**Elemental crystals: mean nearest-neighbour distance, entropy at 298 K and elastic constant C12**

For 9 elemental crystals, the mean nearest-neighbour distance, entropy at 298 K and elastic constant C12 shown below come from calculations with PBEsol, run in Quantum ESPRESSO 7.5.

```
crystal,mean nearest-neighbour distance (Å),entropy at 298 K (J/(K·mol of atoms)),C12 (GPa)
Pd (hcp),2.72,37,192.2
Si (diamond),2.35,20,62.4
Hf (fcc),3.13,48,89.2
Tc (fcc),2.71,35,252.4
V (bcc),2.56,30,148.0
Ge (diamond),2.46,32,44.1
Y (fcc),3.52,45,31.9
Ca (fcc),3.86,42,15.6
Li (fcc),3.06,27,12.5
```

Looking at entropy at 298 K alone, Hf leads with 48 J/(K·mol of atoms), and Si trails with 20 J/(K·mol of atoms). By and large, the larger the mean nearest-neighbour distance, the higher the entropy at 298 K.

Not every pair fits. With a mean nearest-neighbour distance of 3.86 Å, Ca is ahead of Hf at 3.13 Å, but its entropy at 298 K of 42 J/(K·mol of atoms) is lower than the 48 J/(K·mol of atoms) of Hf. For entropy at 298 K, the 5 crystals that have the fcc structure average 39 J/(K·mol of atoms), against 30 J/(K·mol of atoms) for the others.